Using UPET, the elastic constant C44 and Young's modulus were calculated at the PET-OMat-S level for 14 crystals that contain gallium, and the values are summarised in the following table. The column for mean atomic mass requires no calculation, since it is fixed by the formula of each crystal.

```
crystal	mean atomic mass (u)	C44 (GPa)	Young's modulus (GPa)
GaCu2BiSe4 (I-4)	90.2	6	27.2
Sc4Ga2PtIr (R-3m)	88.3	34	104.6
CeGa2Co2 (I4/mmm)	79.5	34	87.4
TiGa5Cu2 (I4/mmm)	65.4	31	88.8
CrGaCo2 (Heusler)	59.9	128	214.9
Mn3Ga (Pm-3n)	58.6	92	260.2
Ga3InP4 (P3m1)	56.0	35	103.8
Y4GaN5 (R3m)	49.5	22	86.6
Y4AlGa3N8 (P3m1)	44.0	29	117.3
AlGaBP3 (P3m1)	33.4	51	143.4
Sc3GaN4 (R-3m)	32.6	81	256.2
GaBPN (P3m1)	31.4	84	270.9
BaGaCuH6 (F-43m)	30.7	39	55.9
Al5GaN6 (P31m)	24.1	110	300.5
```

A higher elastic constant C44 is, on the whole, accompanied by a higher Young's modulus. BaGaCuH6 and Y4AlGa3N8 depart from this pattern: with 39 GPa against 29 GPa, BaGaCuH6 has the higher elastic constant C44, yet its Young's modulus of 55.9 GPa is lower than the 117.3 GPa found for Y4AlGa3N8. CrGaCo2 also departs from the trend when compared with GaBPN, as it combines a higher elastic constant C44 (128 GPa versus 84 GPa) with a lower Young's modulus (214.9 GPa versus 270.9 GPa). The 3 crystals that contain copper have a mean elastic constant C44 of 25 GPa, compared with 64 GPa for the remainder.